Calculated Young's modulus, minimum optical phonon frequency and linear thermal expansion coefficient at 300 K of 12 crystals that contain tin. Method PET-OMAD-S, program UPET.

| crystal | structure | Young's modulus (GPa) | min. optical phonon at Γ (cm⁻¹) | linear thermal expansion at 300 K (×10⁻⁶/K) |
|---|---|---|---|---|
| Mg2Sn | antifluorite | 56.61 | 185.9 | 17.34 |
| V2Sn | I4/mmm | 177.66 | 179.5 | 9.59 |
| LiZnPtSn | F-43m | 65.65 | 123.5 | 16.46 |
| Cr3Sn | Pm-3n | 259.38 | 105.1 | 8.97 |
| Li2ZnSnS4 | I-42m | 48.64 | 88.4 | 10.86 |
| SiGe2Sn | P-4m2 | 73.58 | 55.2 | 4.51 |
| Ti2Sn | P6_3/mmc | 138.97 | 51.9 | 13.24 |
| NaSnN | P6_3mc | 98.28 | 43.6 | 15.74 |
| SiSn | P3m1 | 71.54 | 41.6 | 4.21 |
| KSnAs | P6_3mc | 38.60 | 36.5 | 14.33 |
| SnPbTe2 | R-3m | 55.69 | 35.5 | 32.37 |
| Ge2SnPb | P-4m2 | 45.67 | 20.8 | 3.30 |

SnPbTe2 tops the table in linear thermal expansion coefficient at 300 K with 32.37 ×10⁻⁶/K, and Ge2SnPb comes last with 3.30 ×10⁻⁶/K. Minimum optical phonon frequency and linear thermal expansion coefficient at 300 K show no clear relation in this table.